**Point defects in crystals that contain titanium, calculated distance to the site's neighbours, change in volume per atom and maximum gap near the Fermi level**

For 12 point defects in crystals that contain titanium, distance to the site's neighbours, change in volume per atom and maximum gap near the Fermi level were calculated with PBEsol, using VASP.

| crystal | crystal structure | defect | mean distance to neighbours (Å) | change in volume (%) | max. gap near the Fermi level (eV) |
|---|---|---|---|---|---|
| SrLiTiH6 | F-43m | Pt-doped, cell of 36 atoms | 1.6441 | -1.4 | 1.6 |
| TiSi5C6 | P3m1 | 20% P | 1.8595 | -0.7 | 0.4 |
| TiZnO3 | R3c | Ga-doped, cell of 40 atoms | 2.0103 | -0.2 | 2.9 |
| TiSn3Se2S6 | Cm | Cl-doped, cell of 24 atoms | 2.7089 | 0.0 | 0.4 |
| LiTi2InO6 | R3 | Sn-doped, cell of 40 atoms | 2.1498 | 0.2 | 2.9 |
| HfTiAl4O10 | Amm2 | 5% N | 2.0861 | 0.3 | 2.8 |
| TiSiC2 | P6_3mc | Nb-doped, cell of 32 atoms | 2.0290 | 0.8 | 0.8 |
| HfTiO4 | I-4m2 | In-doped, cell of 30 atoms | 2.1483 | 1.0 | 2.3 |
| Zr2TiGeO8 | Cm | 6.25% N | 2.1115 | 1.7 | 2.2 |
| Zr2HfTiO8 | Cmmm | 12.5% La | 2.3202 | 2.5 | 2.6 |
| KLaTi2O6 | P4/mmm | 25% Sb | 1.9886 | 3.3 | 2.3 |
| TiGeO4 | Cmmm | 25% In | 2.1130 | 4.5 | 1.5 |

Split by whether they contain oxygen, the crystals give mean maximum gap near the Fermi level values of 2.4 eV (8 crystals) and 0.8 eV (the rest). Sorting by the maximum gap near the Fermi level leaves the distance to the site's neighbours without a clear pattern.